## The electron affinity, surface energy, mean nearest-neighbour distance and band gap of films that contain nitrogen

Here we have 16 films that contain nitrogen. For each one the table gives the electron affinity, surface energy, mean nearest-neighbour distance and band gap. These are calculated values, from r2SCAN runs in the unnamed code.

| crystal | crystal structure | film | electron affinity (eV) | surface energy (J/m²) | mean nearest-neighbour distance (Å) | band gap (eV) |
|---|---|---|---|---|---|---|
| Li2SnN2(11-20) | P-3m1 | 4.9 Å | 3.649 | 1.673 | 2.07 | 0.768 |
| YScInN3(11-20) | P3m1 | 6.7 Å | 2.656 | 2.078 | 2.14 | 1.220 |
| ScGaN2(10-10) | R-3m | 5.4 Å | 2.435 | 1.619 | 1.93 | 1.188 |
| Al3InN4(11-20) | P3m1 | 8.0 Å | 3.702 | 1.850 | 1.87 | 1.724 |
| AlN(110) | zinc blende | 9.3 Å | 2.677 | 2.517 | 1.84 | 3.148 |
| In2PN(11-20) | P3m1 | 5.8 Å | 4.558 | 0.669 | 2.21 | 0.786 |
| MgZn2N2(10-11) | P-3m1 | 5.1 Å | 3.257 | 1.096 | 2.07 | 0.501 |
| GaAlN2(11-20) | R3m | 6.3 Å | 3.465 | 2.238 | 1.84 | 2.437 |
| YSc2InN4(100) | I-4m2 | 4.6 Å | 2.357 | 1.032 | 2.18 | 1.291 |
| InN(10-10) | wurtzite | 12.3 Å | 4.864 | 1.443 | 2.11 | 0.348 |
| Mg3N2(10-10) | P6_3/mmc | 12.0 Å | 2.767 | 1.430 | 2.05 | 0.643 |
| GaInAsN(11-20) | R3m | 7.6 Å | 4.490 | 0.682 | 2.08 | 0.767 |
| LiGe2N3(110) | Cmc2_1 | 4.8 Å | 2.980 | 1.523 | 1.82 | 2.565 |
| ScAlN2(110) | P4/mmm | 6.4 Å | 1.976 | 1.161 | 2.06 | 1.714 |
| AlBN2(010) | Pmc2_1 | 15.1 Å | 2.845 | 3.042 | 1.66 | 2.540 |
| ZnCN2(110) | I-42d | 12.4 Å | 2.826 | 0.416 | 1.40 | 3.482 |

Start with the extremes. ZnCN2(110) has the largest band gap in the table, at 3.482 eV. InN(10-10) has the smallest, at 0.348 eV. Now compare band gap and mean nearest-neighbour distance. Crystals with a larger band gap mostly have a smaller mean nearest-neighbour distance. This is a tendency, not a strict rule. Not every pair follows the trend. For YSc2InN4(100) the band gap is 1.291 eV and the mean nearest-neighbour distance is 2.18 Å. For Mg3N2(10-10) they are 0.643 eV and 2.05 Å. So YSc2InN4(100) has the larger band gap, but its mean nearest-neighbour distance is larger. Look at the 5 crystals that contain aluminium. On average their band gap is 2.313 eV. For all the others it is 1.233 eV.